For 9 films that contain selenium, the following table gives the surface energy and mean nearest-neighbour distance. All values were calculated with MACE-MPA-0+D3(BJ), using MACE 0.3.16.

```
crystal	crystal structure	film	surface energy (J/m²)	mean nearest-neighbour distance (Å)
MgCd4Te2Se3(11-20)	R3m	6.6 Å	0.412	2.6397
Mg4Te3Se(11-20)	P3m1	9.0 Å	0.448	2.6612
MgZnSe2(11-20)	P3m1	4.1 Å	0.490	2.4224
MgZnSeS(11-20)	P3m1	10.1 Å	0.529	2.3798
Mg3Se2S(11-20)	P3m1	4.1 Å	0.567	2.4398
ZnSe2(110)	Pa-3	6.6 Å	0.606	2.4427
InSe(010)	Pnnm	11.1 Å	0.645	2.7347
CuBiSeO(100)	P4/nmm	5.9 Å	0.797	2.3186
MgSe(110)	rock salt	7.8 Å	0.882	2.6009
```

Looking down the column for surface energy, we find the highest value for MgSe(110) (0.882 J/m²) and the lowest for MgCd4Te2Se3(11-20) (0.412 J/m²). The mean nearest-neighbour distance and the surface energy of these crystals do not appear to be related in any clear way.